For 10 crystals that contain silicon, the volume per atom and formation energy were calculated at the PBEsol level using the unnamed code. The results are collected in the following table.

| crystal | volume per atom (Å³) | formation energy (eV/atom) |
|---|---|---|
| Si9SnC2 (Cm) | 16.44 | 0.3475 |
| Si3GeSnC3 (R3m) | 13.83 | 0.3004 |
| TaWSiC (P3m1) | 12.96 | -0.2084 |
| Fe2SiGe3 (I4mm) | 13.60 | -0.2088 |
| NbWSi4 (F222) | 13.90 | -0.4688 |
| Zr4Si3Ge5 (Cm) | 17.20 | -0.7110 |
| TiNi4SiO8 (F-43m) | 9.66 | -1.6099 |
| SiSn3O8 (C2) | 12.84 | -1.8493 |
| Si3SnO8 (P-4m2) | 19.51 | -2.4011 |
| Zr2SiSnO8 (P-1) | 11.23 | -2.7476 |

Knowing the formation energy of a crystal in this table says little about its volume per atom. At one end of the volume per atom range stands Si3SnO8 with 19.51 Å³. At the other end stands TiNi4SiO8 with 9.66 Å³.